Calculated with r2SCAN+D4 in VASP 6.6.1, the Poisson's ratio, density and maximum zone-centre phonon frequency without LO shift of 6 crystals of two elements are collected in the table below.

| crystal | Poisson's ratio | density (g/cm³) | max. phonon at Γ, no LO shift (cm⁻¹) |
|---|---|---|---|
| GaAs (zinc blende) | 0.24 | 5.3 | 270.42 |
| MgCl2 (R-3m) | 0.25 | 2.4 | 354.24 |
| GaN (zinc blende) | 0.26 | 6.1 | 558.64 |
| ZnTe (zinc blende) | 0.30 | 5.7 | 180.66 |
| InN (zinc blende) | 0.33 | 6.9 | 462.29 |
| Al2Au (antifluorite) | 0.33 | 7.8 | 272.33 |

Where Poisson's ratio is higher, density is usually higher too. Against the tendency, MgCl2 shows a higher Poisson's ratio than GaAs (0.25 vs. 0.24), while its density is lower (2.4 g/cm³ vs. 5.3 g/cm³).